Below are 14 crystals of space group Pmma. Their density and mean nearest-neighbour distance come from calculations with EAM, run in LAMMPS.

```
crystal,density (g/cm³),mean nearest-neighbour distance (Å)
AlAg,6.6,2.836
FeCoNi2,8.6,2.505
FeNi2Pt,13.1,2.483
Fe2CoNi,8.4,2.508
CuAg,9.7,2.681
TiPt,12.4,2.814
Fe4Co2NiPd,8.8,2.522
AgAu,15.0,2.828
CoPt,16.6,2.580
CoAg,9.7,2.660
Fe3Co,8.1,2.463
TaMo3,12.1,2.750
TiAu,11.3,2.932
WMo3,12.4,2.729
```

Of all the crystals here, TiAu has the largest mean nearest-neighbour distance, with 2.932 Å. The smallest mean nearest-neighbour distance is found for Fe3Co, with 2.463 Å. We find no clear trend connecting density and mean nearest-neighbour distance for these crystals.